## Films with (100) faces that contain phosphorus: electron affinity and minimum direct gap

The table lists electron affinity and minimum direct gap for 11 films with (100) faces that contain phosphorus, calculated with HSE06 in VASP. These calculations start from structures relaxed with PBEsol.

| crystal | crystal structure | film | electron affinity (eV) | minimum direct gap (eV) |
|---|---|---|---|---|
| GaPO4(100) | I-4 | 4.9 Å | 4.600 | 4.883 |
| Al5As4P(100) | I-4m2 | 8.0 Å | 4.070 | 2.327 |
| Al3Sb2P(100) | Cmc2_1 | 12.5 Å | 3.739 | 1.931 |
| Sr2Zn2AsPF2(100) | – | 8 Å, P at the surface | 2.161 | 1.831 |
| GaIn4As4P(100) | I-4m2 | 8.4 Å | 3.710 | 1.613 |
| Ga5Sb3AsP(100) | – | 8 Å, P at the surface | 3.744 | 1.417 |
| La2Zn2SbPO2(100) | – | 8 Å, P at the surface | 1.682 | 1.407 |
| In3SbAsP(100) | Imm2 | 10.9 Å | 3.841 | 1.191 |
| Al5As3P2(100) | I-4m2 | 5.9 Å | 4.989 | 1.120 |
| In2CuPS2(100) | I-4m2 | 8.0 Å | 4.337 | 0.901 |
| ThZrAg2P2O2(100) | – | 8 Å, Zr at the surface | 3.482 | 0.777 |

Of all entries, Al5As3P2(100) shows the largest electron affinity (4.989 eV) and La2Zn2SbPO2(100) the smallest (1.682 eV). The table gives no clear connection between electron affinity and minimum direct gap.